# Calculated mean nearest-neighbour distance and effective electron mass of crystals that contain carbon

Using PBE in Quantum ESPRESSO, mean nearest-neighbour distance and effective electron mass were calculated for 9 crystals that contain carbon, and the table gives the results. Mean atomic masses are taken from the formula and are not results of the calculations.

| crystal | structure | mean nearest-neighbour distance (Å) | mean atomic mass (u) | electron mass (mₑ) |
|---|---|---|---|---|
| Sn2CO6 | C222 | 1.6397 | 38.4 | 0.41 |
| Si5GeC6 | P3m1 | 1.9020 | 23.8 | 0.46 |
| SnCN2 | R-3m | 1.5795 | 39.7 | 0.49 |
| TiC | zinc blende | 2.0476 | 29.9 | 0.54 |
| SiCO4 | C222_1 | 1.4327 | 17.3 | 0.57 |
| BaCO3 | Pnma | 1.5738 | 39.5 | 0.59 |
| Na3LiC2O6 | Cm | 1.6220 | 16.3 | 0.67 |
| MgCN2 | R-3m | 1.4797 | 16.1 | 0.94 |
| Li2MgC2O6 | R-3 | 1.4903 | 14.4 | 1.51 |

In most cases, the mean atomic mass is lower where the effective electron mass is larger. BaCO3 runs against this: its effective electron mass is larger than that of Si5GeC6 (0.59 mₑ against 0.46 mₑ), yet its mean atomic mass, 39.5 u, is higher than the 23.8 u of Si5GeC6. The effective electron mass is largest for Li2MgC2O6 (1.51 mₑ) and smallest for Sn2CO6 (0.41 mₑ).